Data on crystals that contain sulfur: minimum direct gaps

This table gives minimum direct gaps for 10 crystals that contain sulfur. They were computed in GPAW at the HSE06@PBE level. Structures used here come from an earlier relaxation with PBE. The mean atomic mass is taken from the formula rather than from the calculations.

| crystal | structure | mean atomic mass (u) | minimum direct gap (eV) |
|---|---|---|---|
| Pb6Te3Se2S | C2 | 151.33 | 0.907 |
| Zn2TeS | P3m1 | 72.60 | 1.012 |
| Zn2CdSeS2 | Imm2 | 64.38 | 2.076 |
| Zr3HfS8 | P-43m | 59.05 | 2.104 |
| ZnCd3S4 | Cm | 66.36 | 2.143 |
| Ge4Se5S3 | C2 | 65.13 | 2.779 |
| SrIn2S4 | Cccm | 63.64 | 3.113 |
| Al2S3 | R-3c | 30.03 | 3.658 |
| CaS | rock salt | 36.07 | 4.491 |
| ZnSO4 | F-43m | 26.91 | 6.205 |

The minimum direct gap is largest for ZnSO4 (6.205 eV) and smallest for Pb6Te3Se2S (0.907 eV). A higher mean atomic mass is, as a rule, accompanied by a smaller minimum direct gap. ZnCd3S4 and Zn2CdSeS2 go against this tendency. The mean atomic mass of ZnCd3S4 is higher (66.36 u against 64.38 u), yet its minimum direct gap is larger: 2.143 eV against 2.076 eV.